Results for bromine-doped crystals: change in volume per atom and maximum gap near the Fermi level

The table below gives the change in volume per atom and maximum gap near the Fermi level of 16 bromine-doped crystals. All values were calculated with PBE+D3(BJ) in GPAW.

```json
[
  {"crystal": "HfS2", "crystal structure": "CdI2 type", "defect": "Br-doped, cell of 27 atoms", "change in volume (%)": 0.91, "max. gap near the Fermi level (eV)": 1.007},
  {"crystal": "NbCl4", "crystal structure": "C2/m", "defect": "Br-doped, cell of 30 atoms", "change in volume (%)": 0.99, "max. gap near the Fermi level (eV)": 0.956},
  {"crystal": "Ga4SeS3", "crystal structure": "P3m1", "defect": "Br-doped, cell of 32 atoms", "change in volume (%)": 1.30, "max. gap near the Fermi level (eV)": 0.858},
  {"crystal": "GaInTeSe", "crystal structure": "R3m", "defect": "Br-doped, −2.4% biaxial strain in the (0001) plane, cell of 28 atoms", "change in volume (%)": 0.02, "max. gap near the Fermi level (eV)": 0.816},
  {"crystal": "ZrS2", "crystal structure": "CdI2 type", "defect": "Br-doped, cell of 27 atoms", "change in volume (%)": 1.07, "max. gap near the Fermi level (eV)": 0.812},
  {"crystal": "SnSeS", "crystal structure": "P3m1", "defect": "Br-doped, cell of 27 atoms", "change in volume (%)": 2.24, "max. gap near the Fermi level (eV)": 0.773},
  {"crystal": "ZrHfSe2S2", "crystal structure": "Pm", "defect": "Br-doped, cell of 24 atoms", "change in volume (%)": 0.14, "max. gap near the Fermi level (eV)": 0.604},
  {"crystal": "W3MoS8", "crystal structure": "Pmm2", "defect": "Br-doped, cell of 24 atoms", "change in volume (%)": 0.91, "max. gap near the Fermi level (eV)": 0.565},
  {"crystal": "WMo3Se2S6", "crystal structure": "Pmm2", "defect": "Br-doped, cell of 24 atoms", "change in volume (%)": 0.02, "max. gap near the Fermi level (eV)": 0.524},
  {"crystal": "Mo2Se3S", "crystal structure": "P3m1", "defect": "Br-doped, cell of 24 atoms", "change in volume (%)": 1.29, "max. gap near the Fermi level (eV)": 0.510},
  {"crystal": "WSeS", "crystal structure": "P6_3mc", "defect": "Br-doped, cell of 24 atoms", "change in volume (%)": 0.08, "max. gap near the Fermi level (eV)": 0.488},
  {"crystal": "MoSeS", "crystal structure": "P6_3mc", "defect": "Br-doped, cell of 24 atoms", "change in volume (%)": 1.13, "max. gap near the Fermi level (eV)": 0.438},
  {"crystal": "ZrSnSe2S2", "crystal structure": "P3m1", "defect": "Br-doped, cell of 24 atoms", "change in volume (%)": 2.16, "max. gap near the Fermi level (eV)": 0.410},
  {"crystal": "HfSe2", "crystal structure": "CdI2 type", "defect": "Br-doped, −0.5% biaxial strain in the (0001) plane, cell of 27 atoms", "change in volume (%)": 0.56, "max. gap near the Fermi level (eV)": 0.357},
  {"crystal": "W2TeS3", "crystal structure": "P3m1", "defect": "Br-doped, cell of 24 atoms", "change in volume (%)": 1.24, "max. gap near the Fermi level (eV)": 0.319},
  {"crystal": "GaSe", "crystal structure": "P6_3/mmc", "defect": "Br-doped, +2.4% biaxial strain in the (0001) plane, cell of 32 atoms", "change in volume (%)": -0.47, "max. gap near the Fermi level (eV)": 0.283}
]
```

Of the crystals in the table, Br-doped SnSeS has the largest change in volume per atom (2.24 %) and Br-doped GaSe the smallest (-0.47 %). In this table, the change in volume per atom and the maximum gap near the Fermi level show no clear relation.

The 12 crystals that contain sulfur have a mean change in volume per atom of 1.04 %. For the others, the mean is 0.28 %. Although Br-doped Ga4SeS3 and Br-doped Mo2Se3S agree closely in change in volume per atom (1.30 %, 1.29 %), they differ clearly in maximum gap near the Fermi level (0.858 eV, 0.510 eV).